In this example, SIESTA and WC were used to calculate the volume per atom and density for 14 crystals with the rock-salt structure, and the results are collected in the table below. Keep in mind that the mean atomic mass needs no calculation of this kind, since the formula already fixes it.

```
crystal  mean atomic mass (u)  volume per atom (Å³)  density (g/cm³)
CsI                    129.91                55.278            3.902
CsBr                   106.41                46.262            3.819
InTe                   121.21                29.719            6.773
NaBr                    51.45                26.434            3.232
HgTe                   164.09                26.412           10.317
PbS                    119.63                26.148            7.597
BaO                     76.66                20.919            6.085
SrO                     51.81                16.896            5.092
NbP                     61.94                16.023            6.419
TiP                     39.42                15.083            4.340
NaH                     12.00                13.920            1.431
CaO                     28.04                13.582            3.428
InN                     64.41                12.800            8.356
MgO                     20.15                 9.555            3.502
```

One trend stands out: when the volume per atom is larger, the mean atomic mass is in most cases higher too. Not every pair follows it. Compare CsBr and HgTe: the volume per atom of CsBr is 46.262 Å³, that of HgTe is 26.412 Å³, but for the mean atomic mass we find 106.41 u for CsBr and 164.09 u for HgTe, so the mean atomic mass of CsBr is lower. On average, the volume per atom is 15.238 Å³ for the 4 crystals that contain oxygen and 26.808 Å³ for the remaining ones.